Data set of minimum optical phonon frequency, maximum zone-centre phonon frequency without LO shift and density for crystals of space group P-6m2

The table below contains 16 crystals of space group P-6m2. For each of them it gives the minimum optical phonon frequency, maximum zone-centre phonon frequency without LO shift and density, which were calculated with PBE using Quantum ESPRESSO 7.5.

\begin{tabular}{lrrr}
\hline
crystal & min. optical phonon at Γ (cm⁻¹) & max. phonon at Γ, no LO shift (cm⁻¹) & density (g/cm³) \\
\hline
ZrIn2S2N2 & -222 & 580 & 5.397 \\
GaAlN2 & -325 & 661 & 4.791 \\
Nb2MoCN2 & 155 & 673 & 8.214 \\
Y2MgSe4 & 32 & 291 & 3.777 \\
AlBN2 & -285 & 1193 & 2.672 \\
Sc2BeP2Te & 62 & 890 & 3.289 \\
YAlN2 & -354 & 633 & 4.203 \\
CsBa2AsCl2 & 26 & 161 & 3.891 \\
Tl3BrCl2 & 22 & 153 & 5.921 \\
LiScO2 & 257 & 518 & 3.021 \\
RbCa4AsO3 & -31 & 481 & 2.724 \\
CaAlSi & 101 & 446 & 2.360 \\
AlGaIn2S6 & -127 & 419 & 4.016 \\
Tl3BrF2 & -30 & 207 & 7.480 \\
Rb3BrCl2 & 38 & 149 & 2.867 \\
Sc2BeP2Se & 50 & 898 & 2.958 \\
\hline
\end{tabular}

AlBN2 has the highest maximum zone-centre phonon frequency without LO shift in this set, 1193 cm⁻¹, while Rb3BrCl2 has the lowest, 149 cm⁻¹. The maximum zone-centre phonon frequency without LO shift does not follow the density in any clear way here.

Although AlBN2 and RbCa4AsO3 are almost equal in density (2.672 g/cm³ against 2.724 g/cm³), the maximum zone-centre phonon frequency without LO shift of AlBN2 is 1193 cm⁻¹ and that of RbCa4AsO3 is 481 cm⁻¹. The mean maximum zone-centre phonon frequency without LO shift is 154 cm⁻¹ for the 3 crystals that contain chlorine and 607 cm⁻¹ for all the others. The table follows the common convention of listing imaginary phonon frequencies as negative numbers. Any structure with one of these is not stable in its present form.